Table of density and mean nearest-neighbour distance for crystals of space group Cmmm

This table contains 11 crystals of space group Cmmm. Their density and mean nearest-neighbour distance were not taken from experiment but calculated with PET-MAD-S 1.6+D3(BJ) in UPET 0.3.1. No calculation is required for the mean atomic mass, which is fixed by the formula.

| crystal | mean atomic mass (u) | density (g/cm³) | mean nearest-neighbour distance (Å) |
|---|---|---|---|
| Ca3MgF8 | 25 | 3.3 | 2.2287 |
| HfSn3O8 | 55 | 7.6 | 2.0570 |
| TiCl2F2 | 31 | 2.3 | 2.0554 |
| ZnCdF4 | 42 | 5.3 | 2.0497 |
| KAl2TlF8 | 37 | 4.7 | 1.9673 |
| Ta2O5 | 63 | 7.6 | 1.9310 |
| SiSn2PbO8 | 50 | 7.4 | 1.9191 |
| MgZnH2F2 | 22 | 3.5 | 1.8890 |
| TiSnF8 | 32 | 4.2 | 1.8726 |
| HfSi3O8 | 33 | 6.1 | 1.8038 |
| SiGeO4 | 27 | 5.4 | 1.7997 |

The mean nearest-neighbour distance ranges from 1.7997 Å for SiGeO4 to 2.2287 Å for Ca3MgF8. No clear relation between the density and the mean nearest-neighbour distance is seen in this table.